This table covers minimum optical phonon frequency, longitudinal speed of sound and transverse speed of sound for 9 crystals of three elements. The numbers come from calculations. They were run in SevenNet 0.13.0 with SevenNet-0.

```json
[
  {"crystal": "Cu5Au3Sb8 (P-3m1)", "min. optical phonon at Γ (cm⁻¹)": 16.56, "longitudinal speed of sound (km/s)": 3.27, "transverse speed of sound (km/s)": 1.138},
  {"crystal": "In5As4P (I-4)", "min. optical phonon at Γ (cm⁻¹)": 59.59, "longitudinal speed of sound (km/s)": 3.63, "transverse speed of sound (km/s)": 1.878},
  {"crystal": "CaCuSe2 (P4/mmm)", "min. optical phonon at Γ (cm⁻¹)": 29.14, "longitudinal speed of sound (km/s)": 3.65, "transverse speed of sound (km/s)": 1.444},
  {"crystal": "TiTaW2 (P4/mmm)", "min. optical phonon at Γ (cm⁻¹)": 49.05, "longitudinal speed of sound (km/s)": 4.15, "transverse speed of sound (km/s)": 1.566},
  {"crystal": "MgZn6O7 (Cm)", "min. optical phonon at Γ (cm⁻¹)": 90.04, "longitudinal speed of sound (km/s)": 5.93, "transverse speed of sound (km/s)": 2.740},
  {"crystal": "CoNi4Si10 (R-3m)", "min. optical phonon at Γ (cm⁻¹)": 36.19, "longitudinal speed of sound (km/s)": 6.08, "transverse speed of sound (km/s)": 2.054},
  {"crystal": "Zr2SN (R-3m)", "min. optical phonon at Γ (cm⁻¹)": 106.50, "longitudinal speed of sound (km/s)": 6.15, "transverse speed of sound (km/s)": 3.036},
  {"crystal": "TiMoN (R3m)", "min. optical phonon at Γ (cm⁻¹)": 197.13, "longitudinal speed of sound (km/s)": 7.46, "transverse speed of sound (km/s)": 3.937},
  {"crystal": "ScAlO3 (R3c)", "min. optical phonon at Γ (cm⁻¹)": 227.38, "longitudinal speed of sound (km/s)": 8.85, "transverse speed of sound (km/s)": 4.885}
]
```

There is a trend here. Where the minimum optical phonon frequency is higher, the transverse speed of sound is mostly higher as well. An exception is In5As4P compared with CoNi4Si10. Its minimum optical phonon frequency is higher: 59.59 cm⁻¹ versus 36.19 cm⁻¹. Its transverse speed of sound is lower: 1.878 km/s versus 2.054 km/s. Among these crystals, ScAlO3 has the highest minimum optical phonon frequency. Cu5Au3Sb8 has the lowest one.